# Calculated change in volume per atom and distance to the site's neighbours of point defects in crystals that contain titanium

The entries in the table are the change in volume per atom and distance to the site's neighbours of 13 point defects in crystals that contain titanium, computed with GFN1-xTB in tblite.

```
crystal  crystal structure                      defect  change in volume (%)  mean distance to neighbours (Å)
Ti8C5                 R-3m   P-doped, cell of 26 atoms                  4.36                           2.3198
TiN              rock salt                     6.25% S                  4.23                           2.3197
Ti2CN             I4_1/amd  As-doped, cell of 32 atoms                  3.30                           2.3577
Ti7C3N4                R3m                     8.33% S                  3.06                           2.3587
Ti2N                rutile                    12.5% Hf                  1.69                           2.1955
Ti6CN5                C2/m                       20% O                  1.25                           2.1587
Ti3CN2               P-3m1   O-doped, cell of 24 atoms                  0.70                           2.1544
Ti8CN3               P-4m2   O-doped, cell of 24 atoms                  0.38                           2.1418
Ti                     hcp  Zr-doped, cell of 36 atoms                  0.23                           2.9843
TiC              rock salt   N-doped, cell of 54 atoms                 -0.24                           2.1397
Ti2O             CdI2 type                       25% N                 -1.09                           2.1266
Ti5CN4                I4/m  Sn-doped, cell of 30 atoms                 -2.11                           2.1211
Ti4CN3               Pm-3m                    12.5% Nb                 -5.47                           2.1562
```

The distance to the site's neighbours ranges from 2.1211 Å for Sn-doped Ti5CN4 to 2.9843 Å for Zr-doped Ti. Crystals with a larger distance to the site's neighbours tend to have a larger change in volume per atom as well, although the trend is not without exceptions. Zr-doped Ti and TiN with 6.25% S go against this trend. Zr-doped Ti has the larger distance to the site's neighbours of the two (2.9843 Å against 2.3197 Å), yet its change in volume per atom, 0.23 %, is smaller than that of TiN with 6.25% S, 4.23 %. A further exception is found for Ti4CN3 with 12.5% Nb and N-doped TiC. The distance to the site's neighbours of Ti4CN3 with 12.5% Nb is larger (2.1562 Å against 2.1397 Å), yet its change in volume per atom is smaller (-5.47 % against -0.24 %). In distance to the site's neighbours, N-doped TiC and Ti4CN3 with 12.5% Nb hardly differ (2.1397 Å against 2.1562 Å). In change in volume per atom, however, they are well apart, at -0.24 % and -5.47 %.